Computed surface energy and mean nearest-neighbour distance for films that contain nitrogen

The table below lists the surface energy and mean nearest-neighbour distance of 10 films that contain nitrogen, calculated with PBE in VASP 6.6.1.

| crystal | crystal structure | film | surface energy (J/m²) | mean nearest-neighbour distance (Å) |
|---|---|---|---|---|
| NbVN2(11-20) | P-6m2 | 4.3 Å | 2.8 | 2.01 |
| Hf3CN2(10-10) | P-3m1 | 5.6 Å | 2.7 | 2.07 |
| HfN(110) | rock salt | 19.3 Å | 2.6 | 2.23 |
| ZrNbN2(11-20) | P-6m2 | 4.6 Å | 2.3 | 2.05 |
| Si2GeN4(100) | P2_1/m | 13.5 Å | 2.1 | 1.74 |
| TiMoN2(11-20) | P-6m2 | 8.7 Å | 2.0 | 2.06 |
| YIn2N3(001) | Immm | 5.0 Å | 1.9 | 2.35 |
| GeSnN2(010) | Ima2 | 7.8 Å | 0.9 | 1.92 |
| YScN2(110) | P4/mmm | 14.2 Å | 0.9 | 2.27 |
| AlGaAsN(11-20) | P3m1 | 5.4 Å | 0.4 | 2.02 |

For the crystals considered here, the surface energy and the mean nearest-neighbour distance vary largely independently of each other.